Crystals of three elements: calculated formation energy and minimum optical phonon frequency

We report the formation energy and minimum optical phonon frequency of 10 crystals of three elements. Each value was calculated with PBE, as implemented in the unnamed plane-wave code.

| crystal | structure | formation energy (eV/atom) | min. optical phonon at Γ (cm⁻¹) |
|---|---|---|---|
| Zr8CN7 | C2/m | -1.648 | 121.6 |
| Na4LiBr5 | I4/mmm | -1.629 | -102.0 |
| GaInO3 | Cm | -1.591 | 44.9 |
| ZrTi3Se8 | Cmmm | -1.029 | 28.8 |
| CsK5S6 | Amm2 | -0.948 | 55.8 |
| Sc8P3I3 | C2/m | -0.832 | 47.8 |
| TiSn3S8 | R-3m | -0.558 | -64.1 |
| GaIn3P4 | Cm | -0.262 | 53.3 |
| GaIn3N4 | Cm | 0.021 | 86.9 |
| GaSb3N4 | P-43m | 0.752 | -237.0 |

Across these crystals, the minimum optical phonon frequency does not follow the formation energy in any clear way. The 4 crystals that contain gallium have a mean formation energy of -0.270 eV/atom, compared with -1.107 eV/atom for the others.

Where the table lists a negative phonon frequency, the frequency is imaginary, and the structure is unstable in the form considered.